The table below lists the density, volume per atom and density of states near the Fermi level of 8 crystals that contain copper, calculated with LDA in VASP 6.6.1. Unlike the other columns, the mean atomic mass follows from the formula alone and was not calculated.

| crystal | density (g/cm³) | mean atomic mass (u) | volume per atom (Å³) | DOS within 0.2 eV of the Fermi level (states/eV per atom) |
|---|---|---|---|---|
| Mg3Cu3P4 (P-43m) | 3.8 | 38.7 | 17.0 | 0.46 |
| Al3CuAg (Cm) | 5.7 | 50.5 | 14.8 | 0.30 |
| SrCuPbO3 (Imm2) | 8.0 | 67.7 | 14.1 | 0.12 |
| CuRuMo2 (Cmmm) | 10.9 | 89.1 | 13.6 | 0.67 |
| InNiCu (P3m1) | 9.8 | 79.0 | 13.4 | 0.45 |
| Ni3Cu3Sb2 (Pmm2) | 9.9 | 76.3 | 12.8 | 0.52 |
| InNi2Cu (P4/mmm) | 9.9 | 73.9 | 12.4 | 0.33 |
| ZnCuO2 (P3m1) | 6.0 | 40.2 | 11.1 | 0.63 |

In general, a higher mean atomic mass goes with a higher density in this table, though not in every case. This does not hold for InNiCu and InNi2Cu. The mean atomic mass of InNiCu is higher (79.0 u against 73.9 u), while its density is lower (9.8 g/cm³ against 9.9 g/cm³). Of all entries, CuRuMo2 has the highest density (10.9 g/cm³) and Mg3Cu3P4 the lowest (3.8 g/cm³). Taking only the 3 crystals that contain nickel, the mean density comes to 9.9 g/cm³. The remaining crystals give 6.9 g/cm³.